Table of density and volume per atom for crystals of space group R3m

For 6 crystals of space group R3m, we calculated the density and volume per atom with AM05, using ABINIT 10.8.3, and gathered the results in the table.

| crystal | density (g/cm³) | volume per atom (Å³) |
|---|---|---|
| HfSiC2 | 7.398 | 12.94 |
| Zn2TeSe | 5.514 | 25.39 |
| Mg2TeSe | 3.532 | 29.99 |
| B2PN | 3.183 | 8.69 |
| Ca2TeSe | 3.049 | 39.04 |
| Al2PN | 2.754 | 14.92 |

Of all the crystals here, Ca2TeSe has the largest volume per atom (39.04 Å³) and B2PN the smallest (8.69 Å³). Knowing the volume per atom of a crystal here tells you little about its density. The density of a crystal is its mean atomic mass divided by its volume per atom. For a mass in u and a volume in Å³, multiply by 1.6605 to express this in g/cm³. The 3 crystals that contain selenium have a mean volume per atom of 31.47 Å³, compared with 12.18 Å³ for the rest.